# The Debye temperature, longitudinal speed of sound, Young's modulus and minimum optical phonon frequency of crystals that contain tantalum

Here we collect the Debye temperature, longitudinal speed of sound, Young's modulus and minimum optical phonon frequency of 12 crystals that contain tantalum. Every value was calculated with PET-MAD-S 1.6, using UPET.

```
crystal     structure  elastic Debye temperature (K)  longitudinal speed of sound (km/s)  Young's modulus (GPa)  min. optical phonon at Γ (cm⁻¹)
TaVSi2           Pmmm                         427.72                                 5.7                  210.4                          −140.88
Mg2TaN3          C2/m                         676.85                                 7.3                  348.7                            37.47
TaVSe5            P-1                         292.06                                 4.0                   98.6                            40.96
TiTa2W2C5      I4/mmm                         537.70                                 6.3                  421.3                            68.80
Ta2Nb2MoC5       R-3m                         520.06                                 6.4                  331.5                            74.52
TaNbO4         Pmn2_1                         480.83                                 6.5                  226.9                            81.25
TaNbN          P4/nmm                         438.13                                 5.7                  304.3                           106.10
Zr2TaNbN4       P-6m2                         638.46                                 7.1                  429.8                           106.90
TiTa3C2          C2/m                         423.08                                 5.5                  296.0                           121.19
Ta5NbN6            Cm                         528.04                                 6.2                  421.1                           147.59
Ta2NbN3         P-62c                         550.48                                 6.4                  420.4                           150.23
TaAlC2           R-3m                         649.15                                 7.2                  418.5                           173.19
```

If you sort the crystals by Young's modulus, the Debye temperature generally climbs along with it, if not at every single step. Not all crystals follow this pattern. The Young's modulus is higher for TiTa2W2C5 (421.3 GPa) than for Mg2TaN3 (348.7 GPa), whereas the Debye temperature of TiTa2W2C5 (537.70 K) is lower than that of Mg2TaN3 (676.85 K). Ta5NbN6 is a further exception. Its Young's modulus is higher than that of TaAlC2 (421.1 GPa against 418.5 GPa), yet its Debye temperature is lower than that of TaAlC2 (528.04 K against 649.15 K). Of all the crystals in the table, Zr2TaNbN4 has the highest Young's modulus at 429.8 GPa, while TaVSe5 has the lowest Young's modulus at 98.6 GPa. The 5 crystals that contain nitrogen have a mean Young's modulus of 384.9 GPa. The others average 286.2 GPa. Negative values in the phonon table are how imaginary frequencies are written here. When one appears, the structure is not stable in the form shown.